**Defect formation energy and maximum atomic spin moment in a set of point defects in crystals that contain silicon**

Calculations with PBE, performed in VASP, provide the defect formation energy and maximum atomic spin moment of the 9 point defects in crystals that contain silicon tabulated below.

| crystal | crystal structure | defect | defect formation energy (eV) | max. spin moment of an atom (μB) |
|---|---|---|---|---|
| Ru4Si3Ge | R3 | Ru-on-Ge antisite, cell of 32 atoms | 2.1 | 0.0 |
| V2CoNiSi2 | P-4m2 | Co vacancy, cell of 23 atoms | 1.8 | 0.0 |
| ZnAl6SiN8 | Pm | N vacancy (site 6 of 6), cell of 31 atoms | 5.9 | 0.2 |
| MgZnSi2N4 | P2_1 | Si-on-N antisite (site 2 of 4), cell of 32 atoms | 6.1 | 0.2 |
| Si3Ge3N8 | Cc | N vacancy (site 2 of 8), cell of 27 atoms | 4.4 | 0.2 |
| Si4SnC5 | R3m | C interstitial, cell of 31 atoms | 5.1 | 0.4 |
| SiSn3O8 | C2/m | Sn vacancy (site 2 of 2), cell of 35 atoms | 10.1 | 0.5 |
| Si2N2O | Cmc2_1 | Si vacancy, cell of 29 atoms | 12.6 | 0.6 |
| SiGe5N8 | Pm | Ge vacancy (site 4 of 5), cell of 41 atoms | 8.7 | 0.7 |

In general, the defect formation energy is higher where the maximum atomic spin moment is larger. A counterexample is provided by the C interstitial in Si4SnC5 and the Si-on-N antisite in MgZnSi2N4. The former has the larger maximum atomic spin moment, 0.4 μB as opposed to 0.2 μB, but the lower defect formation energy, 5.1 eV as opposed to 6.1 eV.